We start from 10 crystals of space group P-62m that contain ruthenium. For each of them the table gives the lattice parameter a, density and formation energy, calculated at the PET-OMat-S level with UPET.

```
crystal      a (Å)  density (g/cm³)  formation energy (eV/atom)
PtRu2       4.7677             15.3                        0.05
RuWSi       6.1897             12.2                       -0.24
HfRuP       6.4239             11.4                       -1.07
AlRu5       4.6951             10.6                       -0.07
PdRuSi      6.3205              9.2                       -0.42
ZrRuAs      6.6119              8.9                       -0.84
Mn3Ru3AsP2  6.2684              8.1                       -0.38
VRuSi       6.3167              7.3                       -0.49
ScRuP       6.5738              6.5                       -1.18
LiRuP       6.3548              6.0                       -0.62
```

Crystals with a larger lattice parameter a mostly have a lower formation energy, although this is a tendency rather than a strict rule. A counterexample is found in PtRu2 and AlRu5: 4.7677 Å against 4.6951 Å in lattice parameter a, so PtRu2 has the larger lattice parameter a, but 0.05 eV/atom against -0.07 eV/atom in formation energy, so its formation energy is higher. The lattice parameter a is largest for ZrRuAs, at 6.6119 Å, and smallest for AlRu5, at 4.6951 Å.